### Table of lattice parameter c, band gap, volume per atom and formation energy for crystals of space group I4mm that contain chlorine

Calculations with PBE, run in Quantum ESPRESSO, provide the lattice parameter c, band gap, volume per atom and formation energy of the 9 crystals of space group I4mm that contain chlorine below.

| crystal | c (Å) | band gap (eV) | volume per atom (Å³) | formation energy (eV/atom) |
|---|---|---|---|---|
| Cs2InBiBr5Cl | 11.708 | 0.9 | 42.0 | -1.3287 |
| Cs2InBiBrCl5 | 11.844 | 1.4 | 39.1 | -1.4380 |
| Cs2YInBrCl5 | 11.830 | 3.5 | 38.7 | -1.9440 |
| Cs2InSbBrCl5 | 11.670 | 0.9 | 37.6 | -1.3920 |
| Cs2ScInBrCl5 | 11.459 | 2.7 | 35.6 | -1.8816 |
| Ba3SrCl4F4 | 14.553 | 5.5 | 23.3 | -3.2761 |
| Y4Br3ClO4 | 18.250 | 4.7 | 22.4 | -3.0148 |
| BaSr3Cl4F4 | 14.262 | 5.8 | 21.4 | -3.2643 |
| Y4BrCl3O4 | 17.127 | 4.9 | 20.7 | -3.0662 |

In most pairs of crystals, the one with the larger lattice parameter c has the lower formation energy. Against the trend, the formation energy of Cs2InBiBr5Cl is higher than that of Cs2ScInBrCl5, -1.3287 eV/atom against -1.8816 eV/atom, although its lattice parameter c is larger, 11.708 Å against 11.459 Å.

Another exception appears with Ba3SrCl4F4 and Y4Br3ClO4. Although Y4Br3ClO4 has the larger lattice parameter c, 18.250 Å compared with 14.553 Å for Ba3SrCl4F4, its formation energy of -3.0148 eV/atom is higher than that of Ba3SrCl4F4, which is -3.2761 eV/atom. A mean lattice parameter c of 11.702 Å holds for the 5 crystals that contain indium, against 16.048 Å for the rest. The band gaps from PBE usually fall below the measured ones.